**Band gap, effective hole mass, volume per atom and density of crystals that contain hafnium**

The table covers 8 crystals that contain hafnium. Their band gap, effective hole mass, volume per atom and density were not measured but calculated, using LDA as implemented in GPAW.

```
crystal        structure  band gap (eV)  hole mass (mₑ)  volume per atom (Å³)  density (g/cm³)
HfIrSb      half-Heusler          1.181            0.31                19.995           13.633
HfPdGe      half-Heusler          0.646            0.46                18.131           10.915
Ba2HfSi2O8          P4bm          4.320            3.20                14.586            5.581
Ba2ZrHfO6          Fm-3m          3.317            1.16                14.133            7.524
ZrHfO4              Cmmm          3.728            1.91                12.229            7.552
HfGeO4             I-4m2          3.138            3.79                12.025            7.252
Hf2GeN4              R3m          0.405            0.82                11.919            9.666
ZrHfGe2O8            I-4          4.044            3.38                10.083            7.452
```

The band gap ranged from 0.405 eV for Hf2GeN4 to 4.320 eV for Ba2HfSi2O8. In most pairs of crystals, the one with the larger band gap had the lower density. An example that did not follow was HfIrSb against Hf2GeN4. The band gap was 1.181 eV for HfIrSb and 0.405 eV for Hf2GeN4, yet the density of HfIrSb (13.633 g/cm³) was higher than that of Hf2GeN4 (9.666 g/cm³). The 5 crystals that contain oxygen averaged 3.709 eV in band gap, while all other crystals averaged 0.744 eV.